Lattice parameter a and lattice parameter b of crystals of space group Immm that contain nitrogen

For 16 crystals of space group Immm that contain nitrogen, the lattice parameter a and lattice parameter b were calculated with LDA using SIESTA, and the results are given below.

```
crystal	a (Å)	b (Å)
In3Sb2N	3.2319	5.2668
YSc2N3	3.2254	4.5948
Zr3CN2	3.2378	4.5686
YAl2N3	3.0092	4.5392
YSc4N5	3.1884	4.5320
Sc2InN3	3.1986	4.5058
ZrNb2CN2	3.1516	4.4635
TaNb2CN2	3.0991	4.3824
Sc2AlN3	3.0396	4.3764
Sc3Al2N5	3.0108	4.3480
Nb2WCN2	3.0636	4.3424
Al2InN3	2.9820	4.3036
ScAl2N3	2.9367	4.2530
Ti2MoN3	2.9469	4.2141
Al2GaN3	2.8903	4.0861
Al2BN3	2.6938	3.9674
```

A larger lattice parameter a is, as a rule, accompanied by a larger lattice parameter b. TaNb2CN2 departs from this pattern relative to YAl2N3. Its lattice parameter a is larger, 3.0991 Å against 3.0092 Å, while its lattice parameter b is smaller, 4.3824 Å against 4.5392 Å. At 5.2668 Å, the lattice parameter b of In3Sb2N is the largest in the table. The smallest is that of Al2BN3, at 3.9674 Å. Of the crystals, 3 contain indium. Their mean lattice parameter b is 4.6921 Å, compared with 4.3591 Å for the remainder.

Calculations of this kind do not show whether all of these crystals can be made. Some exist only on paper.